**Computed band gaps for crystals that contain yttrium**

We calculated the band gaps of 10 crystals that contain yttrium with LDA, running the calculations in Quantum ESPRESSO 7.5. The table gathers the results. The geometry of each crystal comes from an earlier relaxation with r2SCAN, a separate method. Note the difference in origin: the mean atomic mass follows from the formula, not from the calculations.

```
crystal           mean atomic mass (u)  band gap (eV)
YAlO3 (Imma)                     32.78           4.27
La2YSc3O9 (P3m1)                 43.04           3.00
Na3CaYS4 (P-43m)                 36.24           2.78
Y2Br3N (Ibam)                    71.92           2.69
YTaS4 (C2/c)                     66.35           0.46
YSc3Al2N6 (Pmm2)                 30.15           0.40
Y2In3N5 (Immm)                   59.23           0.22
YGe (Cmcm)                       80.77           0.00
LaYCu2Sb4 (P4mm)                105.24           0.00
YCuAs2 (P4/nmm)                  75.57           0.00
```

There is a tendency here, though not a strict law. A larger band gap generally goes with a lower mean atomic mass. The trend breaks for La2YSc3O9 and YSc3Al2N6: La2YSc3O9 has a larger band gap (3.00 eV, against 0.40 eV for YSc3Al2N6), but the mean atomic mass of La2YSc3O9 is higher, at 43.04 u against 30.15 u.